We calculated the maximum shift of a host atom, defect formation energy and outward shift of the neighbours of 9 point defects in crystals that contain tantalum. The method was PET-MAD-S 1.6. The program was UPET. The results are collected in the table below.

```
crystal     crystal structure                                                             defect  max. shift of a host atom (Å)  defect formation energy (eV)  mean outward shift of neighbours (Å)
TaWN2                    Imm2                 N vacancy (next to 2 Ta and 4 W), cell of 31 atoms                           0.04                          1.32                                  0.01
Ti2TaNbRu4               R-3m  Nb-on-Ru antisite (next to 1 Nb, 3 Ta and 4 Ti), cell of 32 atoms                           0.05                          0.58                                 -0.02
ZrTaC2                 P4/mmm                                Zr-on-Ta antisite, cell of 32 atoms                           0.06                         -0.91                                  0.05
TaNbVC3                  P3m1                                 V-on-Nb antisite, cell of 24 atoms                           0.09                          0.36                                 -0.06
HfTa2C3                  Immm                          C vacancy (site 1 of 2), cell of 29 atoms                           0.11                          1.05                                  0.07
TaSi2C3                  P3m1                         Si vacancy (site 2 of 4), cell of 47 atoms                           0.32                          6.82                                  0.29
TaPbS2               P6_3/mmc                                Ta-on-Pb antisite, cell of 32 atoms                           0.34                          3.02                                 -0.34
TaSeS                       –                                Se vacancy, sheet, cell of 35 atoms                           0.75                          2.44                                  0.29
TaTeF2                 P4/mmm                                        F vacancy, cell of 31 atoms                           0.80                          3.75                                 -0.80
```

The defect formation energy is highest for the Si vacancy in TaSi2C3. Its value is 6.82 eV. The defect formation energy is lowest for the Zr-on-Ta antisite in ZrTaC2. Its value is -0.91 eV. Now compare the defect formation energy with the maximum shift of a host atom. Crystals with a higher defect formation energy mostly have a larger maximum shift of a host atom as well. This is a tendency, not a strict rule. Here is one exception. The defect formation energy of the N vacancy in TaWN2 is 1.32 eV, and that of the V-on-Nb antisite in TaNbVC3 is 0.36 eV. So the N vacancy in TaWN2 has the higher defect formation energy. But the maximum shift of a host atom of the N vacancy in TaWN2 is smaller: 0.04 Å, compared with 0.09 Å for the V-on-Nb antisite in TaNbVC3. All defects here are neutral. Their energies assume that atoms are exchanged with the pure elements.